**Table of ionisation energy, electron affinity and minimum direct gap for films with (11-20) faces**

The table below lists the ionisation energy, electron affinity and minimum direct gap of 7 films with (11-20) faces, as calculated with PBE in Quantum ESPRESSO 7.5. The crystal structures had been relaxed with PBEsol before these calculations.

```
crystal         crystal structure    film  ionisation energy (eV)  electron affinity (eV)  minimum direct gap (eV)
BN(11-20)                wurtzite   7.6 Å                    6.63                   2.644                      4.3
LaAlH6(11-20)                R-3m  12.9 Å                    5.39                   3.076                      2.8
Cd2TeSe(11-20)               P3m1  13.3 Å                    5.36                   4.196                      1.2
CdTe(11-20)              wurtzite   9.2 Å                    5.35                   3.637                      1.7
InBP2(11-20)                  R3m   7.3 Å                    4.98                   4.404                      0.8
Mg2SeS(11-20)                R-3m   9.4 Å                    4.86                   3.746                      1.1
BiSb(11-20)                   R3m   6.7 Å                    4.45                   4.259                      0.3
```

In general, a larger minimum direct gap goes together with a higher ionisation energy. Not every pair follows this pattern. For CdTe(11-20) the minimum direct gap is 1.7 eV and for Cd2TeSe(11-20) it is 1.2 eV, so CdTe(11-20) has the larger minimum direct gap, yet the ionisation energy of CdTe(11-20), 5.35 eV, is lower than the 5.36 eV of Cd2TeSe(11-20). The minimum direct gap ranges from 0.3 eV for BiSb(11-20) to 4.3 eV for BN(11-20).